Table of computed volume per atom, density and band gap for crystals that contain arsenic

We compute the volume per atom, density and band gap of 14 crystals that contain arsenic with MS2, using GPAW, and collect the results in the table below. The mean atomic mass does not come from the calculations but follows directly from the formula.

```
crystal    structure  volume per atom (Å³)  mean atomic mass (u)  density (g/cm³)  band gap (eV)
BeSiAs2        I-42d                 18.89                  46.7            4.109          1.417
Ga2AsP         P-4m2                 21.81                  61.3            4.671          1.482
Ga2AsP          P3m1                 21.82                  61.3            4.669          1.256
Al3As2P        I-4m2                 22.10                  43.6            3.277          1.808
GaAs        wurtzite                 22.97                  72.3            5.229          0.846
CdAsP     I2_12_12_1                 23.43                  72.8            5.157          0.794
MgSiAs2        I-42d                 23.44                  50.6            3.582          1.553
CaCd2As2       P-3m1                 23.80                  82.9            5.788          0.530
AlInAsP         P3m1                 24.08                  61.9            4.271          1.261
CdAs2         I4_122                 24.75                  87.4            5.865          0.568
GaInAs2         P3m1                 25.56                  83.6            5.430          0.000
Ga2SbAs        P-4m2                 25.69                  84.0            5.432          0.225
BaLiAs         P-6m2                 26.96                  73.1            4.501          0.827
In2SbAs         P3m1                 31.26                 106.6            5.661          0.000
```

Of all entries, In2SbAs shows the largest volume per atom, at 31.26 Å³, while BeSiAs2 shows the smallest volume per atom, at 18.89 Å³. The mean atomic mass and the volume per atom follow a common trend: where the mean atomic mass is higher, the volume per atom is usually larger too. The trend does not hold for CdAs2 and BaLiAs. Although the mean atomic mass of CdAs2 is higher (87.4 u against 73.1 u), its volume per atom is smaller (24.75 Å³ against 26.96 Å³).